### The maximum shift of a host atom, outward shift of the neighbours and defect formation energy of point defects in crystals that contain hydrogen from calculation

Calculated values of maximum shift of a host atom, outward shift of the neighbours and defect formation energy for 10 point defects in crystals that contain hydrogen are collected in the table. All calculations used MACE-MPA-0+D3(BJ) and were run in MACE.

```
crystal,crystal structure,defect,max. shift of a host atom (Å),mean outward shift of neighbours (Å),defect formation energy (eV)
LiH,R-3m,"H vacancy, −2.4% biaxial strain in the (111) plane, cell of 53 atoms",0.08,0.08,1.5
KPH2SO3,Cm,"H vacancy, cell of 31 atoms",0.31,0.19,1.6
CdGeH2O4,Pm,"H vacancy (site 2 of 2), cell of 31 atoms",0.24,0.10,2.0
Si3H,–,"Si vacancy (site 2 of 3), sheet, cell of 31 atoms",1.74,-0.57,2.1
Mg3H4O5,P-3m1,"H vacancy (site 1 of 2), cell of 47 atoms",0.54,-0.21,2.2
ZnCdH4O4,P2/m,"O vacancy (1-fold site), cell of 29 atoms",1.07,-0.95,3.8
CdH2O2,P-3m1,"O vacancy, +1% biaxial strain in the (0001) plane, cell of 44 atoms",1.14,-1.14,3.9
NaBH8O7,P-1,"O vacancy (site 5 of 7), cell of 33 atoms",1.18,-1.15,4.0
LiHO,–,"O vacancy, sheet, cell of 23 atoms",1.06,-1.06,4.7
Al5HO8,P6_3mc,"O vacancy (site 2 of 4), cell of 27 atoms",0.23,-0.04,8.0
```

At the top of the outward shift of the neighbours scale stands the H vacancy in KPH2SO3 with 0.19 Å, at the bottom the O vacancy in NaBH8O7 with -1.15 Å. Ordered by outward shift of the neighbours, the crystals fall roughly into the reverse order of maximum shift of a host atom. One departure from this trend concerns the H vacancy in KPH2SO3 and the H vacancy in LiH. Although the outward shift of the neighbours of the H vacancy in KPH2SO3 is larger (0.19 Å versus 0.08 Å), its maximum shift of a host atom is larger (0.31 Å versus 0.08 Å). Each defect is neutral, and its energy counts atoms as exchanged with the pure elements.